Using SIESTA at the PBEsol+D3 level, we obtain the formation energy and mean nearest-neighbour distance of 11 crystals that contain arsenic, listed in the table.

| crystal | structure | formation energy (eV/atom) | mean nearest-neighbour distance (Å) |
|---|---|---|---|
| BaLi2MgAsPO8 | P3 | −2.4592 | 1.80 |
| Ga6AsP4N | P1 | −0.3676 | 2.19 |
| Ga4SbAsP2 | R3m | −0.2553 | 2.41 |
| Al6SbAs3P2 | Cm | −0.4046 | 2.43 |
| Ga3AlAs4 | Cm | −0.3493 | 2.45 |
| Al3In2As3P2 | R3m | −0.3481 | 2.46 |
| Al3SbAs2 | I-4m2 | −0.3100 | 2.51 |
| In6BAs7 | R3m | −0.0361 | 2.52 |
| Al2SbAs | P3m1 | −0.2354 | 2.52 |
| Al2BiAs | P3m1 | −0.0914 | 2.54 |
| In3AsP2 | C222 | −0.2014 | 2.56 |

The mean nearest-neighbour distance spans from 1.80 Å for BaLi2MgAsPO8 to 2.56 Å for In3AsP2. The table shows a tendency for the formation energy to increase with the mean nearest-neighbour distance. A case that does not fit is the comparison of Ga3AlAs4 (mean nearest-neighbour distance 2.45 Å, formation energy −0.3493 eV/atom) with Ga4SbAsP2 (mean nearest-neighbour distance 2.41 Å, formation energy −0.2553 eV/atom), where the larger mean nearest-neighbour distance is accompanied by a lower formation energy. In3AsP2 and In6BAs7 also depart from the tendency. In3AsP2 has the larger mean nearest-neighbour distance of the two, at 2.56 Å against 2.52 Å, yet its formation energy of −0.2014 eV/atom is lower than the −0.0361 eV/atom of In6BAs7.